**Crystals that contain aluminium: calculated band gap, density and volume per atom**

This table gives the band gap, density and volume per atom for 11 crystals that contain aluminium. The values come from calculations with PW91, done in GPAW 26.7.0. The mean atomic mass in the table was not calculated. It is taken from the formula.

| crystal | band gap (eV) | density (g/cm³) | mean atomic mass (u) | volume per atom (Å³) |
|---|---|---|---|---|
| Y2AlGaO6 (R-3) | 4.59 | 5.639 | 37.05 | 10.91 |
| ScAlCu2O4 (P-3m1) | 1.80 | 4.689 | 32.88 | 11.64 |
| AlTlH4 (I4/mcm) | 0.00 | 5.431 | 39.23 | 11.99 |
| TiAl2Co (Heusler) | 0.00 | 4.793 | 40.19 | 13.93 |
| TiAlSi (Fdd2) | 0.00 | 3.684 | 34.31 | 15.46 |
| Al2Si (CdI2 type) | 0.00 | 2.866 | 27.35 | 15.85 |
| HfAl2 (P6/mmm) | 0.00 | 7.239 | 77.48 | 17.77 |
| Al2CdS4 (spinel) | 2.45 | 3.521 | 42.09 | 19.85 |
| Al2AsP (Pmm2) | 1.43 | 2.998 | 39.96 | 22.13 |
| AlGa2As3 (P3m1) | 0.50 | 4.557 | 65.20 | 23.76 |
| AlGaSbAs (R3m) | 0.27 | 4.573 | 73.35 | 26.63 |

In this table, the band gap and the density show no clear relation.

PW91 usually gives band gaps that are smaller than measured.